# Formation energies for a set of crystals of four elements

I ran r2SCAN calculations in VASP for 14 crystals of four elements, and the table below gives the formation energies that came out of them. The column with the mean atomic mass needs no calculation, as it is fixed by the formula.

```
crystal              mean atomic mass (u)  formation energy (eV/atom)
Sc2PbB2O7 (R32)                        36                      −2.808
ScAlGa2O6 (Cm)                         31                      −2.771
BaAl2SnO6 (P4/mmm)                     41                      −2.497
Li6PBrO5 (F-43m)                       18                      −2.391
BaGe2PbO6 (P4/mmm)                     59                      −1.938
InBi2BrO4 (P4/mmm)                     85                      −1.500
SrLaPd4Ge4 (P4/mmm)                    94                      −0.812
CaZnIN (R3m)                           62                      −0.735
Sn3PbSeS3 (Immm)                       92                      −0.462
AlGa5SbAs5 (P2)                        73                      −0.431
CaZnGeSb2 (P-6m2)                      84                      −0.305
In2CdGeAs4 (I-42m)                     89                      −0.268
In8Cu2AgAu (P422)                     113                      −0.068
CoW2Si3Ge3 (I4mm)                      81                       0.029
```

CoW2Si3Ge3 comes out with the highest formation energy in the table (0.029 eV/atom), and Sc2PbB2O7 with the lowest formation energy (−2.808 eV/atom). The formation energy follows the mean atomic mass fairly well, in the sense that crystals whose mean atomic mass is higher mostly have a higher formation energy too. An example that does not follow the pattern is SrLaPd4Ge4, whose mean atomic mass of 94 u exceeds the 81 u of CoW2Si3Ge3, while the formation energy of SrLaPd4Ge4 (−0.812 eV/atom) is lower than that of CoW2Si3Ge3 (0.029 eV/atom). For InBi2BrO4 and CaZnGeSb2 the mean atomic mass is nearly the same, 85 u against 84 u, whereas the formation energy differs markedly, −1.500 eV/atom against −0.305 eV/atom.